We calculated the lattice parameter a and Fermi velocity for 7 crystals with the fluorite structure with r2SCAN in VASP. The results are given in the table. We obtained the mean atomic mass from the formula of each crystal, not from the calculations.

```
crystal	a (Å)	mean Fermi velocity (×10⁵ m/s)	mean atomic mass (u)
ScH2	4.77	5.9	15.7
LiAl2	5.95	11.7	20.3
ZrCl2	6.33	1.4	54.0
YH2	5.20	6.8	30.3
PtO2	5.01	5.0	75.7
LaH2	5.66	5.4	47.0
NiAs2	5.82	5.5	69.5
```

Of all entries, LiAl2 had the highest Fermi velocity (11.7 ×10⁵ m/s) and ZrCl2 the lowest Fermi velocity (1.4 ×10⁵ m/s). Crystals with a higher Fermi velocity mostly had a lower mean atomic mass, though the tendency was not strict. For LiAl2 compared with ScH2, the tendency was reversed. The Fermi velocity was 11.7 ×10⁵ m/s against 5.9 ×10⁵ m/s, while the mean atomic mass was 20.3 u against 15.7 u, so LiAl2 had the higher Fermi velocity and still the higher mean atomic mass.